Given below are maximum shift of a host atom and maximum gap near the Fermi level of 11 lithium interstitials, as calculated with PBEsol using Quantum ESPRESSO.

```
crystal	crystal structure	defect	max. shift of a host atom (Å)	max. gap near the Fermi level (eV)
BaLiF3	cubic perovskite	Li interstitial, cell of 41 atoms	0.595	6.568
SiO2	C2	Li interstitial, cell of 25 atoms	0.174	5.270
HfO2	Pca2_1	Li interstitial, cell of 25 atoms	0.175	3.964
ScGaO3	R3c	Li interstitial, cell of 41 atoms	0.362	3.750
TiZnO3	R-3	Li interstitial, cell of 41 atoms	0.335	2.982
BeSe	zinc blende	Li interstitial, cell of 55 atoms	0.121	2.468
YAl2N3	Cmc2_1	Li interstitial, cell of 37 atoms	0.201	2.073
GaN	zinc blende	Li interstitial, cell of 33 atoms	0.101	1.719
Ti3N2O3	Cmcm	Li interstitial, cell of 49 atoms	0.155	1.627
AlP	zinc blende	Li interstitial, cell of 33 atoms	0.060	1.405
Si	diamond	Li interstitial, cell of 55 atoms	0.081	0.454
```

A tendency is seen: as the maximum shift of a host atom rises, the maximum gap near the Fermi level mostly rises with it. Against this trend, the maximum gap near the Fermi level of the Li interstitial in TiZnO3 (2.982 eV) is smaller than that of the Li interstitial in SiO2 (5.270 eV), even though the maximum shift of a host atom of the Li interstitial in TiZnO3 (0.335 Å) is larger than that of the Li interstitial in SiO2 (0.174 Å). The Li interstitial in BaLiF3 has the largest maximum gap near the Fermi level in the table, at 6.568 eV. The Li interstitial in Si has the smallest, at 0.454 eV.